**Values of volume per atom and lattice parameter c for crystals of space group Pnnm**

For 6 crystals of space group Pnnm, the table gives the volume per atom and lattice parameter c as calculated with CHGNet 0.3.0 in the chgnet package. No calculation is needed for the mean atomic mass, which follows from the formula.

| crystal | volume per atom (Å³) | c (Å) | mean atomic mass (u) |
|---|---|---|---|
| CuAuSn2 | 21.65 | 4.250 | 124 |
| RuSe2 | 19.01 | 3.731 | 86 |
| PtGe2 | 18.37 | 3.065 | 113 |
| RuP2 | 15.03 | 3.054 | 54 |
| AlGaCu2O4 | 10.78 | 2.952 | 36 |
| PtSi2 | 16.17 | 2.824 | 84 |

On the whole, the lattice parameter c rises with the volume per atom, though not in every case. A counterexample is PtSi2, whose volume per atom of 16.17 Å³ is larger than the 15.03 Å³ of RuP2, while its lattice parameter c, 2.824 Å, is smaller than the 3.054 Å found for RuP2. No crystal in the table exceeds the lattice parameter c of CuAuSn2 (4.250 Å), and none falls below that of PtSi2 (2.824 Å).